Calculated here with r2SCAN in VASP 6.6.1: volume per atom, formation energy and density of 8 crystals that contain hafnium, one row per crystal. Mean atomic mass comes from the chemical formula, not from the calculations.

\begin{tabular}{lrrrrr}
\hline
crystal & structure & volume per atom (Å³) & formation energy (eV/atom) & density (g/cm³) & mean atomic mass (u) \\
\hline
HfO2 & P3\_121 & 24.307 & -3.51 & 4.793 & 70 \\
Zr2HfTiS4O4 & C2 & 18.161 & -2.44 & 4.580 & 50 \\
Zr2HfTiS2O6 & C2 & 16.571 & -2.93 & 4.751 & 47 \\
HfO2 & C2/m & 14.317 & -3.85 & 8.138 & 70 \\
Hf2WMoO10 & Cm & 13.532 & -2.80 & 6.984 & 57 \\
Zr3HfSi4O4 & I4mm & 13.133 & -1.96 & 6.622 & 52 \\
HfTi3O8 & Immm & 10.938 & -3.48 & 5.694 & 38 \\
Hf3Ti3Cr2N8 & Immm & 10.304 & -1.68 & 9.016 & 56 \\
\hline
\end{tabular}

At the top of the range sits HfO2 (P3_121), with a volume per atom of 24.307 Å³. Hf3Ti3Cr2N8 is at the bottom with 10.304 Å³. Set side by side, density and volume per atom mostly run against each other, a higher density going with a smaller volume per atom. An exception is HfO2 (C2/m) against HfTi3O8. Its density is higher (8.138 g/cm³ against 5.694 g/cm³), yet its volume per atom is larger (14.317 Å³ against 10.938 Å³). Although HfO2 (C2/m) has more volume per atom than HfTi3O8, it is the denser of the two. Its mean atomic mass of 70 u against 38 u for HfTi3O8 accounts for this, since density is that mass divided by the volume per atom. A pair worth recording: HfO2 (P3_121) and Zr2HfTiS2O6, nearly matched in density (4.793 g/cm³, 4.751 g/cm³) but clearly apart in volume per atom (24.307 Å³, 16.571 Å³).